Calculated formation energy and volume per atom of crystals of space group R3 that contain oxygen

I calculated the formation energy and volume per atom of 10 crystals of space group R3 that contain oxygen with SevenNet-0, using SevenNet, and collected the results in the table below.

```json
[
  {"crystal": "Y3AlO6", "formation energy (eV/atom)": -3.3486, "volume per atom (Å³)": 13.06},
  {"crystal": "ScAl3O6", "formation energy (eV/atom)": -3.1408, "volume per atom (Å³)": 9.45},
  {"crystal": "Sc3GaO6", "formation energy (eV/atom)": -3.1239, "volume per atom (Å³)": 11.47},
  {"crystal": "Sc2SnPbO6", "formation energy (eV/atom)": -2.4604, "volume per atom (Å³)": 13.49},
  {"crystal": "KLiNb2O6", "formation energy (eV/atom)": -2.4496, "volume per atom (Å³)": 13.15},
  {"crystal": "LiNb2AgO6", "formation energy (eV/atom)": -2.1406, "volume per atom (Å³)": 12.22},
  {"crystal": "Li7ZrO6", "formation energy (eV/atom)": -2.0953, "volume per atom (Å³)": 10.15},
  {"crystal": "MgCdSiGeO6", "formation energy (eV/atom)": -1.9653, "volume per atom (Å³)": 9.74},
  {"crystal": "ZnHgSn2O6", "formation energy (eV/atom)": -1.3078, "volume per atom (Å³)": 12.95},
  {"crystal": "GaAuSn2O6", "formation energy (eV/atom)": -1.2301, "volume per atom (Å³)": 12.52}
]
```

I find the highest formation energy for GaAuSn2O6 (-1.2301 eV/atom) and the lowest formation energy for Y3AlO6 (-3.3486 eV/atom). Knowing the formation energy of a crystal in this table tells little about its volume per atom. For ScAl3O6 I get a formation energy of -3.1408 eV/atom and for Sc3GaO6 one of -3.1239 eV/atom, nearly the same. The volume per atom, however, is 9.45 Å³ for ScAl3O6 and 11.47 Å³ for Sc3GaO6.